## Table of crystals with the rock-salt structure with their density and mean nearest-neighbour distance

The table below lists the density and mean nearest-neighbour distance of 10 crystals with the rock-salt structure, all calculated with PET-MAD-S 1.6 in UPET 0.3.1.

```
crystal  density (g/cm³)  mean nearest-neighbour distance (Å)
KH                 1.487                                2.819
BP                 3.595                                2.129
CsH                3.432                                3.188
LuBi              10.799                                3.091
SnTe               6.279                                3.193
CsI                3.679                                3.885
LuSe               9.489                                2.811
ThAs               9.357                                3.009
BAs                5.945                                2.288
BeTe               5.848                                2.687
```

LuBi has the highest density in the table (10.799 g/cm³), and KH has the lowest density (1.487 g/cm³). As far as this table goes, the mean nearest-neighbour distance doesn't follow the density in any consistent way.